**Table of density of states near the Fermi level and maximum atomic spin moment for point defects in crystals that contain copper**

For 7 point defects in crystals that contain copper we calculated the density of states near the Fermi level and maximum atomic spin moment with r2SCAN, using the unnamed plane-wave code, and the results are collected in the following table.

| crystal | crystal structure | defect | DOS within 0.4 eV of the Fermi level (states/eV per atom) | max. spin moment of an atom (μB) |
|---|---|---|---|---|
| CuAsS | Pnma | Fe-doped, cell of 24 atoms | 0.10 | 2.73 |
| Sr2FeCuSO3 | P4/nmm | 25% Y | 0.18 | 3.59 |
| Cu | fcc | 3.7% V | 0.36 | 2.12 |
| NiCu3 | Fm-3m | Mn-doped, cell of 32 atoms | 0.46 | 3.85 |
| Ni2CuAu3Sn2 | Amm2 | Co-doped, cell of 32 atoms | 0.48 | 1.73 |
| Co3CuN | Pm-3m | N vacancy, cell of 34 atoms | 0.56 | 1.73 |
| CuPd | CsCl type | Ni-doped, cell of 32 atoms | 0.91 | 0.71 |

The highest density of states near the Fermi level belongs to Ni-doped CuPd (0.91 states/eV per atom). The lowest density of states near the Fermi level belongs to Fe-doped CuAsS (0.10 states/eV per atom). As a rule of thumb for this table, the maximum atomic spin moment is smaller in crystals whose density of states near the Fermi level is higher. The tendency does not hold everywhere. Compare Mn-doped NiCu3 and Fe-doped CuAsS: the density of states near the Fermi level is 0.46 states/eV per atom for Mn-doped NiCu3 and 0.10 states/eV per atom for Fe-doped CuAsS, while the maximum atomic spin moment is 3.85 μB for Mn-doped NiCu3 and 2.73 μB for Fe-doped CuAsS, so the maximum atomic spin moment of Mn-doped NiCu3 is larger.